**Crystals that contain magnesium: band gaps**

Below are band gaps of 10 crystals that contain magnesium. None of the values is measured. They were computed in VASP with r2SCANh. These calculations start from structures relaxed with HSE06. The mean atomic mass column needs no calculation. The formula alone fixes it.

| crystal | structure | mean atomic mass (u) | band gap (eV) |
|---|---|---|---|
| MgSnSbP | I2_12_12_1 | 73.94 | 1.25 |
| Mg2C3 | Pnnm | 16.93 | 2.53 |
| MgBe2N2 | P-3m1 | 14.07 | 5.51 |
| MgP4 | P2_1/c | 29.64 | 1.26 |
| MgSnAsP | I2_12_12_1 | 62.23 | 1.85 |
| Mg2AsP7 | P1 | 34.04 | 1.15 |
| MgBe2As2 | P-3m1 | 38.43 | 1.28 |
| MgAs2P2 | P2_1/c | 47.22 | 0.88 |
| MgSnBiP | I2_12_12_1 | 95.74 | 0.67 |
| MgAs3P | Pc | 56.01 | 0.82 |

- The band gap spans from 0.67 eV for MgSnBiP to 5.51 eV for MgBe2N2.
- The trend is negative. A higher mean atomic mass usually comes with a smaller band gap.
- The trend fails for MgSnAsP and Mg2AsP7. By mean atomic mass, MgSnAsP is ahead: 62.23 u against 34.04 u. By band gap, the result is larger for MgSnAsP: 1.85 eV against 1.15 eV.
- The tendency also breaks for MgSnSbP and MgAs2P2. MgSnSbP leads in mean atomic mass with 73.94 u to 47.22 u. Its band gap of 1.25 eV is nonetheless larger than the 0.88 eV found for MgAs2P2.
- Take MgSnAsP 1.85 eV, MgSnSbP 1.25 eV, MgSnBiP 0.67 eV. Only one element differs, each a row further down the same group. The band gap drops at every step.